We calculated the density of states near the Fermi level and surface energy of 6 films with (110) faces using PBE as implemented in VASP. The table below collects the values.

```
crystal,crystal structure,film,DOS within 0.2 eV of the Fermi level (states/eV per atom),surface energy (J/m²)
NiPt(110),P4/mmm,11.5 Å,1.5,2.01
CoNiW2(110),Pmmm,4.3 Å,1.2,2.43
HfTaSi(110),Fmmm,8.9 Å,0.8,2.37
Al2RhRu(110),P4/mmm,10.6 Å,0.7,2.14
HfC(110),rock salt,8.2 Å,0.4,3.60
Li9Al4(110),P-1,13.0 Å,0.4,0.95
```

Knowing the density of states near the Fermi level of a crystal here said little about its surface energy. At one end of the range was HfC(110), with a surface energy of 3.60 J/m². At the other was Li9Al4(110), with 0.95 J/m².